Worked example: electron affinity, mean nearest-neighbour distance and band gap of films that contain tellurium

For this exercise we take 10 films that contain tellurium and tabulate their electron affinity, mean nearest-neighbour distance and band gap. Every value was calculated with PBEsol, using the unnamed plane-wave code.

| crystal | crystal structure | film | electron affinity (eV) | mean nearest-neighbour distance (Å) | band gap (eV) |
|---|---|---|---|---|---|
| RbTlTe(010) | Pnma | 7.7 Å | 2.79 | 3.208 | 1.1 |
| Zn4CdTe4Se(100) | Imm2 | 4.3 Å | 3.16 | 2.508 | 2.3 |
| Mg2TeS(11-20) | P3m1 | 8.6 Å | 3.30 | 2.520 | 2.5 |
| Cs2TeCl6(111) | Fm-3m | 6.0 Å | 3.34 | 2.766 | 2.7 |
| Pb5Te4Se(110) | I4/mmm | 6.4 Å | 3.50 | 2.966 | 0.9 |
| HgZnTe2(11-20) | R3m | 4.4 Å | 3.55 | 2.611 | 1.7 |
| Zn2CdHg2Te5(010) | Imm2 | 4.5 Å | 3.56 | 2.650 | 1.5 |
| GaInTe5(100) | I-4 | 11.9 Å | 4.38 | 2.692 | 1.0 |
| Ag2SnTe2Se(010) | Cmc2_1 | 13.4 Å | 4.49 | 2.639 | 0.3 |
| MgAg2GeTe4(100) | I-42m | 12.7 Å | 5.04 | 2.640 | 0.4 |

Knowing the mean nearest-neighbour distance of a crystal in this table tells us little about its band gap. The mean nearest-neighbour distance hardly distinguishes Zn2CdHg2Te5(010) (2.650 Å) from MgAg2GeTe4(100) (2.640 Å), yet their band gaps differ markedly, at 1.5 eV and 0.4 eV.